## Survey of crystals of space group P-1 that contain oxygen: volume per atom, band gap, lattice parameter b and effective hole mass

Below are 9 crystals of space group P-1 that contain oxygen with their volume per atom, band gap, lattice parameter b and effective hole mass. Every value comes from a PBE calculation in CP2K 2026.2.

```
crystal      volume per atom (Å³)  band gap (eV)  b (Å)  hole mass (mₑ)
LuGaAg2O4                  14.337           1.04  6.577           1.414
Si2GeSnO8                   9.550           1.91  5.262           1.485
HfSiGeSnO8                 10.803           1.68  5.516           1.658
ZrHfSn2O8                  12.903           2.16  5.850           1.847
Zr2HfSnO8                  12.967           2.34  5.868           1.921
LaYH2O4                    12.481           4.01  6.233           2.337
ZrHfTi2O8                  11.741           2.08  5.657           2.692
VBi2SbO8                   13.026           1.21  5.466           2.953
Ba3Sn2B6O16                13.079           2.75  7.872           6.897
```

The largest volume per atom belongs to LuGaAg2O4 (14.337 Å³), the smallest volume per atom to Si2GeSnO8 (9.550 Å³). Crystals with a larger volume per atom mostly have a larger lattice parameter b as well. Compare VBi2SbO8 with LaYH2O4: a larger volume per atom for VBi2SbO8 (13.026 Å³ against 12.481 Å³) comes with a smaller lattice parameter b (5.466 Å against 6.233 Å). Nearly the same volume per atom does not mean the same lattice parameter b, as Zr2HfSnO8 (12.967 Å³, 5.868 Å) and Ba3Sn2B6O16 (13.079 Å³, 7.872 Å) show.

PBE usually gives volumes slightly larger than measured, and so densities slightly too low.